For 10 point defects in crystals that contain silicon, the table gives the change in volume per atom and distance to the site's neighbours. The values come from calculations with CHGNet 0.3.0, carried out in the chgnet package.

```
crystal	crystal structure	defect	change in volume (%)	mean distance to neighbours (Å)
Si3Sn	Pmma	25% Ga	-2.08	2.63
NiPdSi2	Pmm2	12.5% C	-0.43	2.59
Si5Sn	P-3m1	2.5% P	-0.14	2.39
Si3Ge	P3m1	As-doped, cell of 48 atoms	0.06	2.42
Mn3Si	Fm-3m	Ge-doped, cell of 32 atoms	0.49	2.48
SiC	R3m	4.17% In	1.72	2.14
Si2GeC	Pmn2_1	12.5% Al	1.74	2.01
Si	C2/m	12.5% Ga	1.99	2.49
SiO2	rutile	6.25% Na	2.96	2.05
Si4SnC5	P3m1	25% Ga	2.99	2.01
```

Averaged over the 3 crystals that contain carbon, the distance to the site's neighbours is 2.05 Å. For the remaining crystals the mean is 2.44 Å. The distance to the site's neighbours and the change in volume per atom broadly run in opposite directions. The tendency does not hold for Si with 12.5% Ga and Si5Sn with 2.5% P. Although the distance to the site's neighbours is larger for Si with 12.5% Ga, at 2.49 Å compared with 2.39 Å, its change in volume per atom of 1.99 % is larger than the -0.14 % of Si5Sn with 2.5% P.